For 11 crystals that contain cadmium, band gap, volume per atom and density were calculated with PBE+D3(BJ) in VASP 6.6.1, and the table gives the results. The mean atomic mass is not a calculated result but follows from the formula.

```
crystal        structure  mean atomic mass (u)  band gap (eV)  volume per atom (Å³)  density (g/cm³)
Sr2CdCu2Bi2O8     I4/mmm                  64.0          0.000                  14.4              7.4
CdHgSbF            P-6m2                 113.4          0.000                  26.8              7.0
CdSnN2               R3m                  64.8          0.000                  16.0              6.7
Cd2Hg2Te3S            Pm                 130.1          0.000                  32.4              6.7
Na2CdPb            F-43m                  91.4          0.000                  24.5              6.2
CdI2               P-3m1                 122.1          2.148                  35.5              5.7
CdGeI4                Pm                 115.4          1.811                  35.4              5.4
ZnBe2CdTe2Se2         Cm                  76.1          1.368                  23.4              5.4
CdSiO3              C2/m                  37.7          2.201                  12.1              5.2
CdHg3Cl8           P-42m                  83.1          1.820                  27.9              5.0
Rb2CdCl4          I4/mmm                  60.7          3.175                  31.5              3.2
```

Where the density is higher, the band gap is mostly smaller. An exception is CdI2. Its density, 5.7 g/cm³, is higher than that of CdGeI4, 5.4 g/cm³, but its band gap, 2.148 eV, is larger than the 1.811 eV of CdGeI4.